Table of defect formation energy, maximum gap near the Fermi level and maximum atomic spin moment for point defects in crystals that contain titanium

Calculated values of defect formation energy, maximum gap near the Fermi level and maximum atomic spin moment are given below for 11 point defects in crystals that contain titanium. All calculations were performed with r2SCAN in VASP.

| crystal | crystal structure | defect | defect formation energy (eV) | max. gap near the Fermi level (eV) | max. spin moment of an atom (μB) |
|---|---|---|---|---|---|
| BaTiAg2S4 | I222 | Ti-on-Ag antisite, cell of 32 atoms | −0.7 | 0.395 | 1.3 |
| TiO2 | Pbcn | Ti vacancy, cell of 23 atoms | 5.9 | 1.503 | 0.7 |
| Y2Ti2O7 | Fd-3m | Ti vacancy, cell of 43 atoms | 16.1 | 1.792 | 0.8 |
| HfTiO4 | P2_1/m | Ti vacancy, cell of 23 atoms | 13.4 | 2.729 | 0.8 |
| HfTi2Si3C6 | P31m | Ti vacancy, cell of 35 atoms | 7.9 | 0.415 | 0.3 |
| TiCoSb | half-Heusler | Co vacancy, cell of 23 atoms | 2.1 | 0.710 | 0.2 |
| Zr2HfTiO8 | I-4 | Hf vacancy, cell of 47 atoms | 17.3 | 2.353 | 0.7 |
| NaTi2BiO6 | R3 | Ti vacancy (6-fold site), cell of 29 atoms | 13.6 | 0.979 | 0.7 |
| ZrHf2TiO8 | I-4 | Ti vacancy, cell of 47 atoms | 15.4 | 2.171 | 0.7 |
| HfTi3O8 | C222 | O vacancy (site 1 of 3), cell of 35 atoms | 6.0 | 2.462 | 0.0 |
| La2Ti2O7 | Fd-3m | La vacancy, cell of 43 atoms | 13.2 | 2.428 | 0.5 |

Within this set, the maximum atomic spin moment and the defect formation energy vary without a clear connection. At the top of the range in maximum atomic spin moment stands the Ti-on-Ag antisite in BaTiAg2S4 with 1.3 μB. At the bottom stands the O vacancy in HfTi3O8 with 0.0 μB. The defect energies refer to the pure elements as the source and sink of exchanged atoms. The defects are neutral.